## A comparison of crystals that contain gallium by formation energy, maximum zone-centre phonon frequency without LO shift and volume per atom

For this report I calculated the formation energy, maximum zone-centre phonon frequency without LO shift and volume per atom of 12 crystals that contain gallium with SevenNet-0, using SevenNet, and the results are collected in the table.

```
crystal    structure  formation energy (eV/atom)  max. phonon at Γ, no LO shift (cm⁻¹)  volume per atom (Å³)
GaInSb2        P-4m2                      -0.123                                   173                 33.28
YGa3Te4         I422                      -0.523                                   185                 28.09
GaInSbAs        Pmm2                      -0.189                                   197                 29.79
PrAl2Ga2      I4/mmm                      -0.465                                   219                 20.30
LiGa2Au      Heusler                      -0.342                                   244                 16.39
AlGaSbAs        Pmm2                      -0.283                                   302                 26.72
AlGaSbAs          Pm                      -0.277                                   310                 26.72
GaInBAs3        P3m1                       0.046                                   457                 21.79
YGa2N3          Immm                      -0.603                                   537                 11.48
GaIn2BAs4         Pm                      -0.032                                   545                 23.31
AlGa2SbN2       P3m1                      -0.357                                   559                 16.47
LiTi2GaO6     P4/mmm                      -2.138                                   783                 11.36
```

In general I found that a larger volume per atom goes together with a lower maximum zone-centre phonon frequency without LO shift, but not in every case. I noticed at least one case that does not fit. With 23.31 Å³, the volume per atom of GaIn2BAs4 is larger than the 16.39 Å³ of LiGa2Au, but the maximum zone-centre phonon frequency without LO shift of GaIn2BAs4 is higher, at 545 cm⁻¹ against 244 cm⁻¹. Of all the crystals in the table, LiTi2GaO6 has the highest maximum zone-centre phonon frequency without LO shift (783 cm⁻¹) and GaInSb2 the lowest (173 cm⁻¹).